The 6 crystals of space group Pm-3m in the table were treated with PET-OMAD-S in UPET, and their mean nearest-neighbour distance, elastic constant C12, minimum optical phonon frequency and maximum zone-centre phonon frequency without LO shift are given as calculated.

```
crystal,mean nearest-neighbour distance (Å),C12 (GPa),min. optical phonon at Γ (cm⁻¹),"max. phonon at Γ, no LO shift (cm⁻¹)"
Ti3InN,2.25,117,172.45,609
ScRh3B,2.20,111,133.73,588
CdNi3C,2.06,124,132.97,559
Sc3GaO,2.33,59,150.25,551
Sc3AlO,2.35,55,229.75,530
Sc3InO,2.38,63,152.80,495
```

Crystals with a larger mean nearest-neighbour distance tend to have a higher minimum optical phonon frequency as well. Compared with Ti3InN, Sc3GaO has a larger mean nearest-neighbour distance (2.33 Å against 2.25 Å) but a lower minimum optical phonon frequency (150.25 cm⁻¹ against 172.45 cm⁻¹), contrary to the trend.